Below are 12 crystals that contain aluminium with their Debye temperature, minimum optical phonon frequency and mean nearest-neighbour distance, each calculated with GFN1-xTB using tblite 0.8.0.

| crystal | structure | elastic Debye temperature (K) | min. optical phonon at Γ (cm⁻¹) | mean nearest-neighbour distance (Å) |
|---|---|---|---|---|
| Al4AsP3 | Amm2 | 437 | 69 | 2.39 |
| Al4AsP3 | R3m | 435 | 55 | 2.39 |
| Al3BAs2P2 | Pm | 416 | 45 | 2.23 |
| Al4As2PN | I-4 | 405 | 83 | 2.16 |
| Al4As3P | P3m1 | 350 | 40 | 2.40 |
| AlGa2As2P | Imm2 | 322 | 64 | 2.41 |
| Al4GaAs5 | I-4 | 310 | 80 | 2.42 |
| Al2Ga4As5P | P3m1 | 303 | 31 | 2.45 |
| Al3Ga2As5 | R3m | 302 | 35 | 2.44 |
| AlGa4As5 | I-4 | 279 | 73 | 2.46 |
| AlGa7Sb2As6 | R3 | 273 | 51 | 2.48 |
| AlGa4InAs6 | P3m1 | 261 | 22 | 2.47 |

On the whole, a higher Debye temperature goes with a smaller mean nearest-neighbour distance, but not in every case. Compare Al4AsP3 (Amm2) and Al4As2PN. The Debye temperature is higher for Al4AsP3 (Amm2) (437 K against 405 K), but the mean nearest-neighbour distance of Al4AsP3 (Amm2) is larger (2.39 Å against 2.16 Å), contrary to the trend. Whether all of these crystals can actually be made is not something these calculations tell us. Some exist only on paper.